We calculated the Fermi velocities of 13 crystals of two elements with r2SCAN+rVV10. The runs were done in VASP 6.6.1. The table shows the results. Before these calculations, the structures were relaxed with LDA. The column for mean atomic mass follows directly from each formula.

```
crystal             mean atomic mass (u)  mean Fermi velocity (×10⁵ m/s)
CoMo2 (fluorite)                    83.6                           3.517
NbN (wurtzite)                      53.5                           3.639
PdPt (R-3m)                        150.8                           3.758
Ti2Ag (I4/mmm)                      67.9                           3.830
FeNi3 (Cu3Au type)                  58.0                           3.896
Hf2Cu (I4/mmm)                     140.2                           4.244
NiPd (R-3m)                         82.6                           4.717
PtW (P4/nmm)                       189.5                           5.992
AgW (Cmme)                         145.9                           6.153
InSi (zinc blende)                  71.5                           7.555
YSn3 (Cu3Au type)                  111.3                           7.968
GaSi (zinc blende)                  48.9                           8.223
InCu3 (P-3m1)                       76.4                           8.827
```

The largest value of the Fermi velocity is 8.827 ×10⁵ m/s, for InCu3. The smallest is 3.517 ×10⁵ m/s, for CoMo2. The Fermi velocity and the mean atomic mass show no clear relation in this table.